We calculated lattice parameter a, density and minimum direct gap for 7 crystals of space group R3m with PBEsol+U, using VASP 6.6.1, and put the results in the table below.

| crystal | a (Å) | density (g/cm³) | minimum direct gap (eV) |
|---|---|---|---|
| ScZnInO4 | 3.4343 | 5.53 | 1.747 |
| AlCuAsCl | 3.9508 | 3.92 | 1.411 |
| Zn2TeS | 4.0031 | 5.30 | 0.546 |
| ScZnGaO4 | 3.2627 | 5.22 | 2.758 |
| ScZnAlO4 | 3.2070 | 4.50 | 3.710 |
| ZnAlPSe | 3.9036 | 3.98 | 2.174 |
| ZnCdSeS | 3.9910 | 5.20 | 0.692 |

The range of minimum direct gap runs from 0.546 eV for Zn2TeS up to 3.710 eV for ScZnAlO4. Crystals with a larger lattice parameter a mostly have a smaller minimum direct gap. One exception is ZnAlPSe against ScZnInO4: ZnAlPSe has the larger lattice parameter a (3.9036 Å versus 3.4343 Å), but its minimum direct gap is larger, 2.174 eV versus 1.747 eV. The 3 crystals that contain oxygen have a mean minimum direct gap of 2.738 eV, the rest 1.206 eV.